# Ionisation energy, surface energy and band gap of films that contain oxygen

The table gives the ionisation energy, surface energy and band gap calculated for 8 films that contain oxygen. The calculations were performed with the unnamed code at the r2SCAN+rVV10 level.

```
crystal          crystal structure    film  ionisation energy (eV)  surface energy (J/m²)  band gap (eV)
Y2ZnNiO6(11-20)                R-3   8.1 Å                   6.623                   1.58          0.726
TiO2(110)                   rutile  12.9 Å                   7.725                   0.83          2.478
PbO2(010)                     Pbcn   5.9 Å                   7.719                   1.23          0.772
HfO2(010)                     Pnma   4.9 Å                   7.800                   1.40          5.104
MgTiO3(0001)                   R-3   9.2 Å                   6.036                   1.40          4.110
Ca2PtO4(100)                  Pbam  14.3 Å                   4.415                   2.23          0.631
BaMoO4(001)                 I4_1/a   9.5 Å                   7.186                   0.56          4.395
Na2GaCoO4(010)                C2/m   5.9 Å                   4.087                   1.85          0.824
```

In most cases, the ionisation energy is lower where the surface energy is higher. An exception is found for HfO2(010) and BaMoO4(001). The surface energy of HfO2(010) is higher (1.40 J/m² against 0.56 J/m²), yet its ionisation energy is higher (7.800 eV against 7.186 eV). The ionisation energy ranges from 4.087 eV for Na2GaCoO4(010) to 7.800 eV for HfO2(010).